**Results for point defects in crystals that contain sulfur: maximum gap near the Fermi level and maximum atomic spin moment**

We calculate the maximum gap near the Fermi level and maximum atomic spin moment of 18 point defects in crystals that contain sulfur with PBE, using CP2K 2026.2, and collect the values in the table below. A relaxation with PBEsol precedes these calculations and supplies the crystal structures.

```
crystal,crystal structure,defect,max. gap near the Fermi level (eV),max. spin moment of an atom (μB)
CdZnS2,P3m1,"Mn-doped, cell of 32 atoms",1.2,4.6
ZnCdSeS,Pmm2,"Mn-doped, +0.75% biaxial strain in the (100) plane, cell of 32 atoms",0.8,4.6
MnCdS2,R3m,"Mn vacancy, cell of 27 atoms",0.5,4.5
MnS,R-3m,"Se-doped, cell of 28 atoms",0.7,4.4
KCrAs2S7,C2,"Te-doped, cell of 33 atoms",0.6,3.0
ZnCdC4S4N4,I-4,"C vacancy, cell of 27 atoms",0.8,1.1
BaS,rock salt,"P-doped, cell of 32 atoms",1.6,0.8
Na3AuS2,R-3c,25% As,1.7,0.8
SiSeS,P1,25% P,1.5,0.7
MgCdSeS,P3m1,"Cd vacancy, cell of 35 atoms",1.8,0.5
CaMgS2,R-3m,"Ga-doped, cell of 28 atoms",1.5,0.4
Zn2TeS,R3m,"In-doped, cell of 28 atoms",0.8,0.4
KNiPS4,P4_2/mnm,"Ba-doped, cell of 28 atoms",0.4,0.3
Sb2TeSeS,–,"Se-on-Sb antisite (next to 3 S and 3 Se), sheet, cell of 35 atoms",0.6,0.2
Bi2SO2,I4/mmm,"N-doped, cell of 25 atoms",0.9,0.2
Cu2ZnSnS4,I-4,"Zn-on-Sn antisite, cell of 32 atoms",0.4,0.0
Zn2Cd3TeS4,I-4m2,"Zn vacancy, cell of 29 atoms",1.2,0.0
Zn5Te3S2,R3m,"Zn vacancy (site 2 of 5), cell of 29 atoms",0.2,0.0
```

Among the 4 crystals that contain tellurium, the mean maximum atomic spin moment is 0.2 μB, against 1.9 μB for all other entries. The maximum atomic spin moment does not follow the maximum gap near the Fermi level in any clear way here.